# Calculated band gaps of crystals that contain oxygen

The following table holds calculated band gaps for 11 crystals that contain oxygen. The calculations used mTASK and were run in VASP 6.6.1. The structures entering these calculations are those obtained earlier by relaxation with r2SCAN. Unlike the other columns, the mean atomic mass is taken from the formula, not from the calculations.

```
crystal,structure,band gap (eV),mean atomic mass (u)
In3WMo2O12,C2/m,0.5,50.7
CaMoO4,I4_1/a,4.5,33.3
Li2TaBiO6,R3,2.5,50.0
SnO2,Fd-3m,3.8,50.2
Y2ScCuAg2O6,C2,3.2,49.8
ZnSiO3,R3c,5.7,28.3
Si3GeO8,C2/m,6.1,23.7
HfSi3O8,C2/m,5.4,32.6
YAl2CNO,R-3m,0.9,30.8
MgO,rock salt,7.7,20.2
LiTa2AgO6,R3,3.2,57.3
```

As a tendency, the band gap is smaller in those crystals whose mean atomic mass is higher. SnO2 and YAl2CNO go against this tendency: SnO2 has the higher mean atomic mass of the two (50.2 u against 30.8 u), yet its band gap, 3.8 eV, is larger than that of YAl2CNO, 0.9 eV. A nearly equal mean atomic mass, 50.7 u for In3WMo2O12 and 50.2 u for SnO2, does not mean a similar band gap. The values are 0.5 eV and 3.8 eV.

Not all of the crystals considered here are known to be obtainable, since calculations of this kind cannot decide the question, and some exist only on paper.